### Calculated elastic constant C44, Poisson's ratio and lattice parameter a for crystals of the Cu3Au type

This table gathers the elastic constant C44, Poisson's ratio and lattice parameter a of 7 crystals of the Cu3Au type, all computed at the MEAM level with LAMMPS.

| crystal | C44 (GPa) | Poisson's ratio | a (Å) |
|---|---|---|---|
| CoCu3 | 87.1 | 0.315 | 3.6134 |
| MnNi3 | 93.5 | 0.321 | 3.5610 |
| TiNi3 | 99.0 | 0.304 | 3.6331 |
| Ni3Pd | 108.3 | 0.316 | 3.6447 |
| FeNi3 | 108.7 | 0.281 | 3.5538 |
| Co3Ni | 120.3 | 0.298 | 3.5301 |
| CoNi3 | 131.5 | 0.292 | 3.5290 |

Crystals with a higher elastic constant C44 tend, on the whole, to have a lower Poisson's ratio. One departure from the rule concerns MnNi3 and CoCu3. Although MnNi3 has the higher elastic constant C44 (93.5 GPa, compared with 87.1 GPa), its Poisson's ratio of 0.321 is higher than the 0.315 of CoCu3. The highest Poisson's ratio in the table belongs to MnNi3 (0.321), the lowest to FeNi3 (0.281).